# Calculated minimum direct gaps of crystals of two elements

This table presents the minimum direct gaps of 11 crystals of two elements. The values were computed with LDA using GPAW 26.7.0. Before the calculations, the structures were relaxed with HSE06. The mean atomic mass is not a result of the calculations but follows directly from the chemical formula.

| crystal | structure | minimum direct gap (eV) | mean atomic mass (u) |
|---|---|---|---|
| SiO2 | C2/m | 5.83 | 20 |
| SiO2 | C222_1 | 5.46 | 20 |
| SiO2 | rutile | 5.42 | 20 |
| BeS | P4_2/mnm | 4.76 | 21 |
| ZrO2 | Pbcn | 4.22 | 41 |
| ZrO2 | Pca2_1 | 3.96 | 41 |
| ZrO2 | rutile | 3.54 | 41 |
| SiC | P6_3mc | 3.31 | 20 |
| ZnS | P4_2/mnm | 1.97 | 49 |
| CdP2 | Pna2_1 | 1.59 | 58 |
| WO3 | ReO3 type | 1.30 | 58 |

The minimum direct gap is largest for SiO2 (C2/m), with 5.83 eV, and smallest for WO3, with 1.30 eV. As a rule, those crystals whose mean atomic mass is higher have a minimum direct gap that is smaller. An exception is ZrO2 (Pbcn) compared with SiC. Its mean atomic mass is higher: 41 u versus 20 u. Its minimum direct gap is larger: 4.22 eV versus 3.31 eV. A mean minimum direct gap of 5.00 eV is found for the 4 entries that contain silicon, against 3.05 eV for the rest of the table.